Crystals that contain rubidium: band gap and effective electron mass

This entry collects band gap and effective electron mass of 9 crystals that contain rubidium. We calculated everything with GLLB-SC, using GPAW 26.7.0. The structures used here were relaxed with PBEsol first. The mean atomic mass doesn't depend on the calculations at all. It follows from the formula.

| crystal | structure | band gap (eV) | mean atomic mass (u) | electron mass (mₑ) |
|---|---|---|---|---|
| RbO | P6_3/mmc | 5.1 | 50.73 | 1.357 |
| Rb2HgO2 | I4/mmm | 4.7 | 80.70 | 0.991 |
| CsRbSnF6 | P3m1 | 9.5 | 50.12 | 0.983 |
| Rb2SiF6 | Fm-3m | 13.5 | 34.78 | 0.600 |
| RbLiTa2O6 | R32 | 4.7 | 55.03 | 0.599 |
| RbAlO2 | Fd-3m | 7.2 | 36.11 | 0.442 |
| RbCl | CsCl type | 9.5 | 60.46 | 0.410 |
| RbAu3Se2 | P-3m1 | 2.6 | 139.05 | 0.407 |
| RbLiS | P4/nmm | 6.1 | 41.49 | 0.380 |

There is no obvious pattern linking band gap to effective electron mass among these crystals. The effective electron mass runs from 0.380 mₑ for RbLiS up to 1.357 mₑ for RbO.